Minimum direct gaps computed for crystals of two elements

For 7 crystals of two elements, minimum direct gaps were computed at the HSE12 level with VASP 6.6.1, as listed below. The calculations used structures previously relaxed with HSE06+D3. Mean atomic mass comes from the formula, not from the calculations.

```
crystal,mean atomic mass (u),minimum direct gap (eV)
MoSe2 (R3m),84.6,2.190
CS2 (P4_2/mnm),25.4,4.381
HfSe2 (R-3m),112.1,2.493
Se2C (P4_2/mnm),56.7,3.529
HfS2 (CdI2 type),80.9,3.123
Te2C (P4_2/mnm),89.1,2.564
CO2 (P4_2/mnm),14.7,9.253
```

The minimum direct gap is largest for CO2 at 9.253 eV and smallest for MoSe2 at 2.190 eV. A higher mean atomic mass tends to go with a smaller minimum direct gap in this set. Compare HfSe2 with MoSe2: mean atomic mass 112.1 u and 84.6 u, minimum direct gap 2.493 eV and 2.190 eV. Here the higher mean atomic mass comes with the larger minimum direct gap. Mean minimum direct gap: 4.932 eV for the 4 entries that contain carbon, 2.602 eV for the rest.